## Effective electron mass, bulk modulus and shear modulus of crystals that contain vanadium, calculated values

For 8 crystals that contain vanadium, the effective electron mass, bulk modulus and shear modulus listed here were obtained from calculations with r2SCAN, carried out in the unnamed plane-wave code. These calculations leave open whether every crystal listed can be synthesised. Several of them exist only on paper.

```json
[
  {"crystal": "VAgO3 (Fd-3m)", "electron mass (mₑ)": 0.61, "bulk modulus (GPa)": 164, "shear modulus (GPa)": 50},
  {"crystal": "Lu2VAsO8 (I-4m2)", "electron mass (mₑ)": 2.17, "bulk modulus (GPa)": 151, "shear modulus (GPa)": 63},
  {"crystal": "VFeBi (half-Heusler)", "electron mass (mₑ)": 0.63, "bulk modulus (GPa)": 153, "shear modulus (GPa)": 34},
  {"crystal": "Mg2VO3 (C2/m)", "electron mass (mₑ)": 0.41, "bulk modulus (GPa)": 175, "shear modulus (GPa)": 126},
  {"crystal": "ScVPb2O6 (Amm2)", "electron mass (mₑ)": 1.53, "bulk modulus (GPa)": 83, "shear modulus (GPa)": 37},
  {"crystal": "VCoSi (half-Heusler)", "electron mass (mₑ)": 0.39, "bulk modulus (GPa)": 209, "shear modulus (GPa)": 118},
  {"crystal": "V4Fe4Bi3Sb (P-43m)", "electron mass (mₑ)": 0.64, "bulk modulus (GPa)": 158, "shear modulus (GPa)": 40},
  {"crystal": "V4Fe4BiSb3 (P-43m)", "electron mass (mₑ)": 0.60, "bulk modulus (GPa)": 169, "shear modulus (GPa)": 59}
]
```

- Of the crystals in the table, Lu2VAsO8 has the largest effective electron mass, at 2.17 mₑ, and VCoSi the smallest, at 0.39 mₑ.
- The bulk modulus generally decreases as the effective electron mass increases. Where the effective electron mass is larger, the bulk modulus is for the most part lower.
- An exception is found in Lu2VAsO8 and ScVPb2O6. The effective electron mass of Lu2VAsO8 is larger (2.17 mₑ against 1.53 mₑ), but its bulk modulus, at 151 GPa, is higher than that of ScVPb2O6, at 83 GPa.
- The 4 crystals that contain oxygen have a mean effective electron mass of 1.18 mₑ, while the remaining crystals have a mean of 0.56 mₑ.